### Films with (010) faces and their minimum direct gap, mean nearest-neighbour distance and surface energy

Below, 12 films with (010) faces are listed together with their minimum direct gap, mean nearest-neighbour distance and surface energy. All values were obtained from calculations with PBE in VASP.

```
crystal           crystal structure    film  minimum direct gap (eV)  mean nearest-neighbour distance (Å)  surface energy (J/m²)
NaNO2(010)                     Imm2  13.7 Å                      2.0                                 1.56                   0.31
GeSnO4(010)                P2_12_12   5.1 Å                      0.8                                 1.89                   1.01
Ga2InN3(010)                   Imm2  20.0 Å                      0.7                                 1.98                   1.57
YSc4N5(010)                    Immm   4.6 Å                      0.5                                 2.16                   1.05
In3AsPN(010)                     Cm   8.1 Å                      0.9                                 2.30                   0.51
InCuSeS(010)                     Cc  12.2 Å                      0.5                                 2.37                   0.33
ZnCdHgS3(010)                    Cm   6.1 Å                      1.6                                 2.39                   0.31
HfTiS4(010)                      Pc  17.9 Å                      0.5                                 2.41                   0.34
GaIn5As6(010)                    Cm  19.4 Å                      0.3                                 2.60                   0.46
Sn2Sb2Se5(010)                   Cm   5.9 Å                      1.2                                 2.66                   0.05
In2Sb2Te5Se(010)                 Cm   6.4 Å                      0.8                                 2.75                   0.23
Cs3ClO(010)                    Pnma   6.7 Å                      0.9                                 2.84                   0.13
```

A larger mean nearest-neighbour distance is in general accompanied by a lower surface energy. One departure is seen for In3AsPN(010), whose mean nearest-neighbour distance of 2.30 Å is larger than the 1.56 Å of NaNO2(010), while its surface energy of 0.51 J/m² is higher than the 0.31 J/m² of NaNO2(010).